This table brings together 8 crystals of two elements and their net spin moments per atom. The numbers come from PBE calculations run in VASP. All calculations start from crystal structures relaxed with LDA. We did not calculate the mean atomic mass. It is simply worked out from the chemical formula.

```
crystal	net moment per atom (μB)	mean atomic mass (u)
CrS2 (I-42d)	0.645	39
MnS (rock salt)	1.895	43
MnFe3 (P4/mmm)	1.762	56
Cr2As (P4/nmm)	0.000	60
NiPd (R-3m)	0.531	83
FeIr (R-3m)	0.000	124
CoIr (R-3m)	0.000	126
CoW3 (Fm-3m)	0.343	153
```

The mean atomic mass and the net spin moment per atom mostly pull in opposite directions here: a higher mean atomic mass usually comes with a smaller net spin moment per atom. Not every crystal fits, though. CoW3 has a higher mean atomic mass than Cr2As (153 u against 60 u), yet a larger net spin moment per atom (0.343 μB against 0.000 μB).